Listed: formation energy, refractive index, lattice parameter a and shear modulus of 14 crystals of space group R3, computed with LDA in VASP 6.6.1.

| crystal | formation energy (eV/atom) | long-wavelength refractive index | a (Å) | shear modulus (GPa) |
|---|---|---|---|---|
| SnPbBi2O6 | -1.5773 | 2.617 | 5.969 | 16 |
| MgHf2ZnO6 | -3.2804 | 2.082 | 5.258 | 68 |
| ScAlBi2O6 | -2.6151 | 2.513 | 5.499 | 68 |
| MgZnSn2O6 | -2.1820 | 2.054 | 5.247 | 70 |
| YSc2InO6 | -3.4208 | 2.161 | 5.432 | 74 |
| AlIn3O6 | -2.2798 | 2.113 | 5.294 | 82 |
| LaScAlBiO6 | -3.2221 | 2.382 | 5.486 | 85 |
| AlGaIn2O6 | -2.3371 | 2.078 | 5.194 | 88 |
| MgZnGe2O6 | -2.2638 | 1.981 | 4.928 | 88 |
| AlGa2InO6 | -2.4500 | 2.037 | 5.027 | 97 |
| LuAl2GaO6 | -3.2089 | 1.970 | 5.036 | 98 |
| MgZnSi2O6 | -2.8849 | 1.855 | 4.719 | 110 |
| Mg2SiGeO6 | -2.8706 | 1.831 | 4.821 | 120 |
| Al3InO6 | -3.0508 | 1.907 | 4.927 | 124 |

A higher refractive index mostly goes with a larger lattice parameter a here. Against this trend, the lattice parameter a of AlGaIn2O6 (5.194 Å) is smaller than that of MgZnSn2O6 (5.247 Å), even though the refractive index of AlGaIn2O6 (2.078) is higher than that of MgZnSn2O6 (2.054). The mean refractive index is 2.504 for the 3 crystals that contain bismuth and 2.006 for all others.